## The elastic constant C13 and density of crystals of space group R-3m

The table below lists the elastic constant C13 and density of 6 crystals of space group R-3m. All values were calculated with LDA in CP2K.

| crystal | C13 (GPa) | density (g/cm³) |
|---|---|---|
| SnSb2Te2Se2 | 49 | 6.7 |
| La2GeI2 | 13 | 5.7 |
| SiSn | 37 | 4.7 |
| Ge2TeS | 42 | 5.8 |
| Ti2CO | 164 | 5.4 |
| As2Te2S | 23 | 5.9 |

Among these crystals, SnSb2Te2Se2 reaches the highest density. The crystal with the lowest density is SiSn. The density and the elastic constant C13 show no clear relation in this table. Averaged over the 3 crystals that contain tellurium, the density is 6.1 g/cm³. For the remaining crystals the mean is 5.3 g/cm³.

With LDA, volumes tend to come out slightly too small. Densities accordingly come out slightly too high.